For 8 crystals that contain nitrogen, the maximum atomic spin moment and degree of spin polarisation near the Fermi level were calculated with PBE using FLEUR MaX-R8.1, and the results are collected in the table below. All structures were first relaxed with PBEsol and then used unchanged in the calculations. The calculations do not produce the mean atomic mass, which is determined by the formula of each crystal.

```
crystal             max. spin moment of an atom (μB)  degree of spin polarisation (%)  mean atomic mass (u)
HfCr2CN2 (I4/mmm)                               2.23                            60.88                  53.8
ZrCrCN (R3m)                                    2.08                            50.60                  42.3
HfCrAlN3 (I4mm)                                 2.17                            42.70                  49.9
Cr4CN3 (Cmmm)                                   1.79                            39.79                  32.8
AlInCo6N2 (P4/mmm)                              0.81                            21.43                  52.3
TiVCN (P3m1)                                    0.27                            18.85                  31.2
GaCo2NiN (P4/mmm)                               0.69                            17.86                  52.1
HfTiN2 (P-6m2)                                  0.36                            17.29                  63.6
```

Of the crystals listed, HfCr2CN2 has the largest maximum atomic spin moment (2.23 μB) and TiVCN the smallest (0.27 μB). On the whole, the degree of spin polarisation near the Fermi level tends to rise with the maximum atomic spin moment. The tendency does not hold for HfCrAlN3 and ZrCrCN. The maximum atomic spin moment is 2.17 μB for HfCrAlN3 and 2.08 μB for ZrCrCN, while the degree of spin polarisation near the Fermi level is 42.70 % and 50.60 % respectively, so the degree of spin polarisation near the Fermi level of HfCrAlN3 is lower. The 4 crystals that contain chromium have a mean maximum atomic spin moment of 2.07 μB, compared with 0.53 μB for the rest.

Calculations of this kind do not show whether all of these crystals can be made, and some of them exist only on paper.